# Computed change in volume per atom and density of states near the Fermi level: point defects in crystals that contain germanium

GPAW 26.7.0 calculations with r2SCAN give the change in volume per atom and density of states near the Fermi level listed here for 11 point defects in crystals that contain germanium.

| crystal | crystal structure | defect | change in volume (%) | DOS within 0.4 eV of the Fermi level (states/eV per atom) |
|---|---|---|---|---|
| ZnGeH6 | R-3 | Sb-doped, cell of 32 atoms | 9.4 | 0.1 |
| TiTaSi2Ge2 | C2 | 25% In | 5.4 | 0.3 |
| Si2GeC | Cm | 25% N | 4.9 | 0.1 |
| Si6GeC5 | Pmm2 | 20% B | 3.4 | 0.1 |
| Ca2Ge2Sn | P4/mbm | 12.5% Sb | 2.9 | 0.3 |
| Ti2Si3Ge | P2/c | 25% Nb | 0.9 | 0.3 |
| Si3Ge2Sn2C3 | P3m1 | Sb-doped, cell of 30 atoms | 0.6 | 0.1 |
| Si3Ge4C | R3m | As-doped, cell of 32 atoms | 0.2 | 0.1 |
| Mo3Ge | Pm-3n | 25% Al | 0.2 | 0.5 |
| Ge | diamond | Zn-doped, cell of 54 atoms | -0.1 | 0.1 |
| GeSn3C2 | P6_3mc | 16.7% Ga | -4.6 | 0.1 |

In this table the density of states near the Fermi level and the change in volume per atom show no clear relation.